Results for zinc-doped crystals: substitution energy and distance to the site's neighbours

Here are 8 zinc-doped crystals. For each one we give the substitution energy and distance to the site's neighbours, calculated with PET-OMat-S in UPET.

```
crystal    crystal structure                      defect  substitution energy (eV)  mean distance to neighbours (Å)
FeAuPd6               P4/mmm  Zn-doped, cell of 32 atoms                      -1.0                             2.79
ScAl2GaN4               P3m1  Zn-doped, cell of 32 atoms                       3.6                             2.07
GaIn3P4                   Cm  Zn-doped, cell of 32 atoms                       0.2                             2.40
LiNbO3                   R-3  Zn-doped, cell of 40 atoms                       1.8                             2.17
TiCo               CsCl type  Zn-doped, cell of 32 atoms                       0.1                             2.62
Al6CuAg                 Pmmm  Zn-doped, cell of 32 atoms                       0.3                             2.81
Ni3Si             Cu3Au type  Zn-doped, cell of 32 atoms                       1.2                             2.52
Al2CoNi               P4/mmm  Zn-doped, cell of 32 atoms                       1.4                             2.56
```

The largest distance to the site's neighbours belongs to Zn-doped Al6CuAg (2.81 Å). The smallest distance to the site's neighbours belongs to Zn-doped ScAl2GaN4 (2.07 Å). In most cases a larger distance to the site's neighbours goes with a lower substitution energy. Take Zn-doped Al6CuAg and Zn-doped TiCo. The distance to the site's neighbours of Zn-doped Al6CuAg is larger, 2.81 Å against 2.62 Å. But its substitution energy is higher, 0.3 eV against 0.1 eV.

The defects are neutral. Their energies are for atoms exchanged with the pure elements.